## Density, mean nearest-neighbour distance and minimum direct gap for a set of crystals that contain silicon

The following table gathers 9 crystals that contain silicon, together with their density, mean nearest-neighbour distance and minimum direct gap as calculated at the LDA level in SIESTA 5.4.2. Keep in mind that the mean atomic mass needs no calculation at all: the formula alone determines it.

| crystal | structure | density (g/cm³) | mean nearest-neighbour distance (Å) | mean atomic mass (u) | minimum direct gap (eV) |
|---|---|---|---|---|---|
| SiO2 | P4_2/mnm | 4.324 | 1.7581 | 20 | 5.657 |
| MgSiO3 | R-3 | 3.869 | 1.8035 | 20 | 6.460 |
| TiSiO4 | Pmma | 1.923 | 1.6712 | 23 | 3.432 |
| MgSiP2 | I-42d | 2.318 | 2.3138 | 29 | 1.179 |
| SnSiO4 | P2_1/c | 6.015 | 1.8129 | 35 | 1.932 |
| HfSi2O6 | C222 | 3.704 | 1.6478 | 37 | 5.175 |
| Si7Sn | P-4m2 | 3.050 | 2.3855 | 39 | 0.268 |
| SiSn3O8 | Cmmm | 6.474 | 1.9036 | 43 | 0.987 |
| SiGe5 | Imm2 | 4.887 | 2.4127 | 65 | 0.448 |

Of all the crystals here, SiGe5 has the largest mean nearest-neighbour distance (2.4127 Å), while HfSi2O6 has the smallest (1.6478 Å). Crystals with a larger mean nearest-neighbour distance tend to have a smaller minimum direct gap. Contrary to this tendency, MgSiO3 has a larger mean nearest-neighbour distance than TiSiO4 (1.8035 Å against 1.6712 Å), while its minimum direct gap is larger (6.460 eV against 3.432 eV). Although the mean nearest-neighbour distance of MgSiO3 (1.8035 Å) is close to that of SnSiO4 (1.8129 Å), the minimum direct gap is 6.460 eV for MgSiO3 and 1.932 eV for SnSiO4.